Crystals that contain gallium: Young's modulus, formation energy and maximum zone-centre phonon frequency without LO shift

For 11 crystals that contain gallium, Young's modulus, formation energy and maximum zone-centre phonon frequency without LO shift were computed at the PET-OMat-S level with UPET, as listed below. Unlike the other columns, mean atomic mass follows directly from the formula.

\begin{tabular}{lrrrr}
\hline
crystal & mean atomic mass (u) & Young's modulus (GPa) & formation energy (eV/atom) & max. phonon at Γ, no LO shift (cm⁻¹) \\
\hline
YScGa2N4 (Pm) & 41.17 & 105 & -1.00 & 655.0 \\
Ca4LiGaAs4 (Cm) & 53.67 & 63 & -0.99 & 453.2 \\
Al2Ga3InN6 (P31m) & 38.50 & 257 & -0.73 & 722.5 \\
Al2GaIn2N5 (C2) & 42.34 & 219 & -0.64 & 684.4 \\
Sc2GaIn3N6 (Cm) & 49.01 & 228 & -0.48 & 588.6 \\
Ti2AlGa (Pmmm) & 48.11 & 157 & -0.44 & 305.2 \\
AlGa2In3As6 (C2) & 80.03 & 76 & -0.29 & 316.9 \\
GaIn5P6 (P3m1) & 69.14 & 83 & -0.24 & 341.2 \\
TiGa5Fe2 (I4/mmm) & 63.52 & 118 & -0.20 & 256.8 \\
Ga3SbPN (Imm2) & 62.65 & 89 & -0.05 & 416.1 \\
Ga2In2Bi3As (Pmm2) & 133.87 & 45 & 0.00 & 187.2 \\
\hline
\end{tabular}

Of all entries, Al2Ga3InN6 reaches the highest Young's modulus (257 GPa), while Ga2In2Bi3As has the lowest (45 GPa). Crystals with a higher Young's modulus mostly have a lower mean atomic mass. The trend breaks for Sc2GaIn3N6 and YScGa2N4. Although the Young's modulus of Sc2GaIn3N6 is higher, at 228 GPa against 105 GPa, its mean atomic mass of 49.01 u is higher than the 41.17 u of YScGa2N4. For the remaining entries the mean Young's modulus is 157 GPa, against 61 GPa for the 3 that contain arsenic.